**Table of density of states near the Fermi level, surface energy and work function for films that contain titanium**

The table lists the calculated density of states near the Fermi level, surface energy and work function of 9 films that contain titanium. All values were obtained with LDA in VASP.

<table>
<tr><th>crystal</th><th>crystal structure</th><th>film</th><th>DOS within 0.2 eV of the Fermi level (states/eV per atom)</th><th>surface energy (J/m²)</th><th>work function (eV)</th></tr>
<tr><td>TiSi2(001)</td><td>Cmcm</td><td>10.6 Å</td><td>0.328</td><td>1.92</td><td>4.65</td></tr>
<tr><td>TiNbO4(100)</td><td>Cmmm</td><td>13.1 Å</td><td>0.505</td><td>0.99</td><td>5.03</td></tr>
<tr><td>TiIrO4(100)</td><td>Cmmm</td><td>9.5 Å</td><td>0.610</td><td>1.77</td><td>6.19</td></tr>
<tr><td>TiS(10-10)</td><td>NiAs type</td><td>5.5 Å</td><td>0.658</td><td>1.33</td><td>4.24</td></tr>
<tr><td>TiMoSi2(010)</td><td>P2_1/m</td><td>5.9 Å</td><td>0.791</td><td>2.27</td><td>4.62</td></tr>
<tr><td>TiNi(001)</td><td>Cmcm</td><td>9.2 Å</td><td>0.846</td><td>2.06</td><td>4.14</td></tr>
<tr><td>TiTaW2(010)</td><td>Cmm2</td><td>4.5 Å</td><td>1.198</td><td>2.97</td><td>4.84</td></tr>
<tr><td>TiCu(110)</td><td>P4/mmm</td><td>9.3 Å</td><td>1.401</td><td>2.10</td><td>4.12</td></tr>
<tr><td>Ti2Ag(110)</td><td>I4/mmm</td><td>4.0 Å</td><td>1.475</td><td>2.01</td><td>4.12</td></tr>
</table>

Across the table, the work function mostly decreases as the density of states near the Fermi level increases. The tendency does not hold for TiTaW2(010) compared with TiS(10-10). Although the density of states near the Fermi level of TiTaW2(010) is higher, at 1.198 states/eV per atom against 0.658 states/eV per atom, its work function of 4.84 eV is larger than the 4.24 eV of TiS(10-10).